## Results for crystals that contain germanium: transverse speed of sound, elastic constant C44, formation energy and Young's modulus

For 10 crystals that contain germanium, the transverse speed of sound, elastic constant C44, formation energy and Young's modulus were calculated with PBEsol using VASP 6.6.1, and the table gives the results.

| crystal | structure | transverse speed of sound (km/s) | C44 (GPa) | formation energy (eV/atom) | Young's modulus (GPa) |
|---|---|---|---|---|---|
| BaGe2PbO6 | Fm-3m | 3.69 | 148 | -1.86 | 279.66 |
| SrGe2PbO6 | Fm-3m | 3.85 | 145 | -1.90 | 290.63 |
| ZrGe2O6 | P-31m | 4.49 | 145 | -2.35 | 301.63 |
| GeO2 | rutile | 4.66 | 142 | -1.79 | 335.42 |
| Zn2GeO4 | I-42d | 2.68 | 58 | -1.62 | 101.59 |
| LaGe3 | Cu3Au type | 2.54 | 54 | -0.50 | 114.57 |
| LiGeBS4 | I-4 | 2.85 | 34 | -0.64 | 57.88 |
| Ca2Ge | antifluorite | 2.97 | 20 | -0.61 | 61.07 |
| SiGePb6O2 | P4/mmm | 1.52 | 15 | -0.14 | 59.70 |
| KNaGeF6 | F-43m | 2.49 | 15 | -2.74 | 48.17 |

The transverse speed of sound and the Young's modulus mostly rise together across the table. Compare LiGeBS4 with LaGe3: the transverse speed of sound is 2.85 km/s against 2.54 km/s, while the Young's modulus is 57.88 GPa against 114.57 GPa, so LiGeBS4 has the lower Young's modulus despite the higher transverse speed of sound. The transverse speed of sound ranges from 1.52 km/s for SiGePb6O2 to 4.66 km/s for GeO2.